## Table of distance to the site's neighbours and change in volume per atom for point defects in crystals that contain boron

The unnamed code was used to calculate distance to the site's neighbours and change in volume per atom at the PBEsol level for 10 point defects in crystals that contain boron, and the table reports the values obtained.

```json
[
  {"crystal": "CuBS2", "crystal structure": "I-42d", "defect": "25% Zn", "mean distance to neighbours (Å)": 2.298, "change in volume (%)": 1.282},
  {"crystal": "LaRh3B", "crystal structure": "Pm-3m", "defect": "25% O", "mean distance to neighbours (Å)": 2.153, "change in volume (%)": 0.635},
  {"crystal": "AlIn3B2Sb6", "crystal structure": "C222", "defect": "Sn-doped, cell of 24 atoms", "mean distance to neighbours (Å)": 2.305, "change in volume (%)": -0.292},
  {"crystal": "B", "crystal structure": "R-3m", "defect": "Mn-doped, cell of 48 atoms", "mean distance to neighbours (Å)": 2.075, "change in volume (%)": 0.254},
  {"crystal": "ThWB4", "crystal structure": "Cmmm", "defect": "Ba-doped, cell of 24 atoms", "mean distance to neighbours (Å)": 2.939, "change in volume (%)": 1.880},
  {"crystal": "AlBN2", "crystal structure": "Pmc2_1", "defect": "Cd-doped, cell of 32 atoms", "mean distance to neighbours (Å)": 2.096, "change in volume (%)": 2.509},
  {"crystal": "Ga3B4P7", "crystal structure": "I-4m2", "defect": "12.5% Al", "mean distance to neighbours (Å)": 2.300, "change in volume (%)": 4.301},
  {"crystal": "MgB4", "crystal structure": "Pnma", "defect": "Zn-doped, cell of 40 atoms", "mean distance to neighbours (Å)": 2.027, "change in volume (%)": 3.583},
  {"crystal": "TiB", "crystal structure": "Pnma", "defect": "Hf-doped, cell of 32 atoms", "mean distance to neighbours (Å)": 2.419, "change in volume (%)": 1.494},
  {"crystal": "InBO3", "crystal structure": "R-3c", "defect": "N-doped, cell of 40 atoms", "mean distance to neighbours (Å)": 1.450, "change in volume (%)": 0.540}
]
```

From these data, no systematic connection between distance to the site's neighbours and change in volume per atom can be stated.